**Calculated mean nearest-neighbour distance and lattice parameter c of crystals of space group Cm**

The table below gives mean nearest-neighbour distance and lattice parameter c for 10 crystals of space group Cm. All values were obtained from vdW-DF3-opt2 calculations carried out in Quantum ESPRESSO 7.5.

| crystal | mean nearest-neighbour distance (Å) | c (Å) |
|---|---|---|
| In2TeSe | 2.7236 | 8.940 |
| Ba3SrCaO5 | 2.5258 | 8.387 |
| Ba2Sr2CaO5 | 2.4987 | 8.291 |
| BaSr3CaO5 | 2.4706 | 8.160 |
| Zn3Al3Sb2AsSe3 | 2.4853 | 7.130 |
| Zn3Al3SbAs2Se3 | 2.4622 | 7.044 |
| Au2GeSe3 | 2.4953 | 6.850 |
| Cu2GeSe3 | 2.3862 | 6.805 |
| Li2GeSe3 | 2.3610 | 6.784 |
| AlGaW2S8 | 2.3345 | 6.078 |

In general, the lattice parameter c is larger where the mean nearest-neighbour distance is larger, with some exceptions. Compared with BaSr3CaO5, Au2GeSe3 has a larger mean nearest-neighbour distance (2.4953 Å versus 2.4706 Å) but a lattice parameter c that is smaller (6.850 Å versus 8.160 Å), contrary to the general tendency. Of all entries, In2TeSe shows the largest lattice parameter c and AlGaW2S8 the smallest, at 8.940 Å and 6.078 Å respectively.